**Calculated minimum direct gap, lattice parameter c and formation energy of crystals of space group I-4 that contain tellurium**

GPAW 26.7.0 calculations with LDA gave the minimum direct gap, lattice parameter c and formation energy of the 7 crystals of space group I-4 that contain tellurium tabulated below. The mean atomic mass is taken from the formula, not from any calculation.

\begin{tabular}{lrrrr}
\hline
crystal & minimum direct gap (eV) & c (Å) & formation energy (eV/atom) & mean atomic mass (u) \\
\hline
ZnGa2Te4 & 1.12 & 11.65 & -0.33 & 102.2 \\
ZnAl2Te4 & 1.67 & 11.66 & -0.42 & 90.0 \\
Al2HgTe4 & 1.23 & 11.70 & -0.36 & 109.3 \\
AlGaAg2Te4 & 0.66 & 12.03 & -0.26 & 102.9 \\
GaInAg2Te4 & 0.19 & 12.33 & -0.22 & 113.8 \\
LiIn2AgTe4 & 0.82 & 12.50 & -0.40 & 106.9 \\
YInAg2Te4 & 1.09 & 13.02 & -0.42 & 116.2 \\
\hline
\end{tabular}

Where the lattice parameter c is larger, the mean atomic mass is mostly higher as well. The tendency fails for ZnAl2Te4 compared with ZnGa2Te4: lattice parameter c 11.66 Å against 11.65 Å, yet mean atomic mass 90.0 u against 102.2 u, so its mean atomic mass is lower despite its larger lattice parameter c. Some of these crystals exist only on paper, and calculations of this kind do not show whether all of them can be made.